Minimum direct gap, formation energy and effective electron mass of crystals of space group P-6m2

This page collects calculated minimum direct gap, formation energy and effective electron mass for 10 crystals of space group P-6m2. The calculations were carried out in GPAW at the PBE level. Unlike the other columns, the mean atomic mass follows directly from the formula.

| crystal | minimum direct gap (eV) | mean atomic mass (u) | formation energy (eV/atom) | electron mass (mₑ) |
|---|---|---|---|---|
| Be2InN2Cl | 0.8 | 32.7 | -0.2862 | 0.258 |
| Tl3Br2Cl | 2.1 | 134.7 | -0.9521 | 0.288 |
| CsRbMg2I6 | 3.2 | 102.8 | -1.3894 | 0.591 |
| Cs3IBr2 | 3.7 | 114.2 | -1.7884 | 0.389 |
| NaCa4AsO3 | 1.0 | 34.0 | -1.8643 | 0.331 |
| CsCa4AsO3 | 1.8 | 46.2 | -1.8829 | 0.363 |
| RbCa4AsO3 | 1.7 | 41.0 | -1.8964 | 0.368 |
| KCa4AsO3 | 1.6 | 35.8 | -1.9061 | 0.383 |
| Al2CuAgO4 | 1.8 | 36.2 | -1.9708 | 0.649 |
| CsRbMg2F6 | 6.4 | 38.1 | -3.1844 | 0.498 |

In general, the minimum direct gap is larger where the mean atomic mass is higher. This does not hold for every pair. Tl3Br2Cl has a higher mean atomic mass than CsRbMg2F6 (134.7 u against 38.1 u), but a smaller minimum direct gap (2.1 eV against 6.4 eV). For CsRbMg2F6, a minimum direct gap of 6.4 eV is calculated, which is the largest in the table. The smallest minimum direct gap is that of Be2InN2Cl, 0.8 eV. Among the listed crystals, 4 contain caesium. Their mean minimum direct gap is 3.8 eV, against 1.5 eV for the others. Down the group, the minimum direct gap is found to increase at each step (NaCa4AsO3 1.0 eV, KCa4AsO3 1.6 eV, RbCa4AsO3 1.7 eV, CsCa4AsO3 1.8 eV).